The density, volume per atom and formation energy of crystals of space group Pc

For 17 crystals of space group Pc, we collect here the density, volume per atom and formation energy as calculated with PBEsol using VASP. Only the mean atomic mass is not computed here. It is fixed by the formula of each crystal.

```json
[
  {"crystal": "TaNbBi2", "density (g/cm³)": 12.851, "mean atomic mass (u)": 173.0, "volume per atom (Å³)": 22.35, "formation energy (eV/atom)": 0.3756},
  {"crystal": "TaNbAs2", "density (g/cm³)": 10.272, "mean atomic mass (u)": 105.9, "volume per atom (Å³)": 17.12, "formation energy (eV/atom)": -0.6767},
  {"crystal": "Nb4Bi2SbAs", "density (g/cm³)": 9.898, "mean atomic mass (u)": 123.3, "volume per atom (Å³)": 20.68, "formation energy (eV/atom)": -0.0780},
  {"crystal": "HfMoO4", "density (g/cm³)": 8.711, "mean atomic mass (u)": 56.4, "volume per atom (Å³)": 10.75, "formation energy (eV/atom)": -2.6970},
  {"crystal": "HfGeO4", "density (g/cm³)": 8.426, "mean atomic mass (u)": 52.5, "volume per atom (Å³)": 10.35, "formation energy (eV/atom)": -2.7001},
  {"crystal": "La2ZnPd2Sn", "density (g/cm³)": 8.192, "mean atomic mass (u)": 112.5, "volume per atom (Å³)": 22.79, "formation energy (eV/atom)": -0.7184},
  {"crystal": "Fe3CoB4", "density (g/cm³)": 7.219, "mean atomic mass (u)": 33.7, "volume per atom (Å³)": 7.75, "formation energy (eV/atom)": -0.4339},
  {"crystal": "MgCdHg2Te4", "density (g/cm³)": 6.356, "mean atomic mass (u)": 131.0, "volume per atom (Å³)": 34.23, "formation energy (eV/atom)": -0.3585},
  {"crystal": "Pd2TeSeS2", "density (g/cm³)": 6.344, "mean atomic mass (u)": 80.6, "volume per atom (Å³)": 21.09, "formation energy (eV/atom)": -0.2824},
  {"crystal": "Pd2TeS3", "density (g/cm³)": 6.173, "mean atomic mass (u)": 72.8, "volume per atom (Å³)": 19.57, "formation energy (eV/atom)": -0.2832},
  {"crystal": "ZrHfS4", "density (g/cm³)": 5.724, "mean atomic mass (u)": 66.3, "volume per atom (Å³)": 19.24, "formation energy (eV/atom)": -1.5599},
  {"crystal": "HfTiS4", "density (g/cm³)": 5.481, "mean atomic mass (u)": 59.1, "volume per atom (Å³)": 17.90, "formation energy (eV/atom)": -1.3410},
  {"crystal": "ZnSe2C2", "density (g/cm³)": 5.404, "mean atomic mass (u)": 49.5, "volume per atom (Å³)": 15.20, "formation energy (eV/atom)": 0.8151},
  {"crystal": "Zn2SiGeP4", "density (g/cm³)": 3.837, "mean atomic mass (u)": 44.4, "volume per atom (Å³)": 19.23, "formation energy (eV/atom)": -0.2527},
  {"crystal": "Li2BeSiO4", "density (g/cm³)": 2.695, "mean atomic mass (u)": 14.4, "volume per atom (Å³)": 8.86, "formation energy (eV/atom)": -2.7083},
  {"crystal": "NaLiB2O4", "density (g/cm³)": 2.308, "mean atomic mass (u)": 14.4, "volume per atom (Å³)": 10.39, "formation energy (eV/atom)": -2.3371},
  {"crystal": "KH2Cl3O", "density (g/cm³)": 1.867, "mean atomic mass (u)": 23.4, "volume per atom (Å³)": 20.77, "formation energy (eV/atom)": -1.0728}
]
```

At one end of the range sits TaNbBi2, with a density of 12.851 g/cm³. At the other end is KH2Cl3O, with 1.867 g/cm³. Broadly, crystals with a higher density also tend to have a higher mean atomic mass.

Fe3CoB4 does not fit this tendency: its density is higher than that of HfTiS4 (7.219 g/cm³ against 5.481 g/cm³), yet its mean atomic mass is lower (33.7 u against 59.1 u). The heavier atoms of HfTiS4 would on their own make it denser than Fe3CoB4. What tips the balance is the space they occupy: 17.90 Å³ per atom for HfTiS4, against 7.75 Å³ for Fe3CoB4. With density given by mean atomic mass over volume per atom, that difference accounts for the result. Splitting the table helps here: the 3 crystals that contain niobium average 11.007 g/cm³ in density, the remaining ones 5.624 g/cm³.